**Computed outward shift of the neighbours, defect formation energy and maximum shift of a host atom of selected nitrogen vacancies**

We report calculated outward shift of the neighbours, defect formation energy and maximum shift of a host atom for 11 nitrogen vacancies. Calculations used PET-OMat-S in UPET.

```
crystal    crystal structure                                               defect  mean outward shift of neighbours (Å)  defect formation energy (eV)  max. shift of a host atom (Å)
HfMoN2                 P-6m2                          N vacancy, cell of 35 atoms                                −0.010                          0.83                           0.09
Sn3N4                   P31c            N vacancy (site 3 of 4), cell of 27 atoms                                −0.102                          0.86                           0.11
Sc3InN4                 Fmmm            N vacancy (site 1 of 3), cell of 31 atoms                                 0.030                          2.16                           0.18
Ge2SiN4                   Pm            N vacancy (site 8 of 8), cell of 27 atoms                                −0.092                          2.20                           0.12
AlGaIn2N4                 Cm            N vacancy (site 6 of 8), cell of 31 atoms                                 0.065                          2.32                           0.38
Ti5CN4                  C2/m            N vacancy (site 1 of 2), cell of 29 atoms                                 0.081                          2.65                           0.11
Al5InN6                 P2/m            N vacancy (site 3 of 4), cell of 23 atoms                                 0.002                          3.29                           0.54
Al2GaN3                P-3m1  N vacancy (next to 3 Al and 3 Ga), cell of 23 atoms                                −0.011                          3.37                           0.07
Ho3ScN4                Pm-3m           N vacancy (next to 6 Ho), cell of 31 atoms                                 0.070                          3.52                           0.07
Zr6CN3                    R3            N vacancy (site 1 of 3), cell of 29 atoms                                 0.068                          3.61                           0.10
Sc3In2N5                R-3m           N vacancy (next to 6 Sc), cell of 29 atoms                                 0.093                          3.68                           0.10
```

A higher defect formation energy is mostly accompanied by a larger outward shift of the neighbours. The N vacancy in Al2GaN3 deviates from this trend: its defect formation energy (3.37 eV) exceeds that of the N vacancy in Sc3InN4 (2.16 eV), yet its outward shift of the neighbours (−0.011 Å) is smaller than that of the N vacancy in Sc3InN4 (0.030 Å). Mean outward shift of the neighbours: 0.064 Å for the 3 crystals that contain scandium, 0.000 Å for the rest. Among the listed crystals, outward shift of the neighbours is largest for the N vacancy in Sc3In2N5 (0.093 Å) and smallest for the N vacancy in Sn3N4 (−0.102 Å). Defect formation energy is almost the same for the N vacancy in Sc3InN4 and the N vacancy in Ge2SiN4 (2.16 eV, 2.20 eV), whereas their outward shift of the neighbours values are 0.030 Å and −0.092 Å. Only neutral defects are considered. Atoms added or removed are taken from or returned to the pure elements.